For this sheet I ran PBE calculations in VASP on 7 crystals of space group Fmmm that contain antimony. The table gives the resulting lattice parameter c, lattice parameter b and mean nearest-neighbour distance.

```
crystal  c (Å)   b (Å)  mean nearest-neighbour distance (Å)
BaSbBr   11.84  9.5928                               3.1149
CaSbI    11.59  9.4295                               3.0377
FeSb2     9.41  9.3589                               2.8204
SrSbBr   11.69  9.2348                               3.0078
CaSbBr   11.51  8.9908                               2.9391
CaSbCl   11.63  8.5907                               2.8444
TaSbN2O   8.37  8.1492                               2.0770
```

In this table BaSbBr has the largest lattice parameter c, 11.84 Å, and TaSbN2O the smallest, 8.37 Å. Crystals with a larger lattice parameter c mostly have a larger mean nearest-neighbour distance as well. The tendency does not hold for SrSbBr and CaSbI: although the lattice parameter c of SrSbBr (11.69 Å) is larger than that of CaSbI (11.59 Å), the mean nearest-neighbour distance of SrSbBr (3.0078 Å) is smaller than that of CaSbI (3.0377 Å).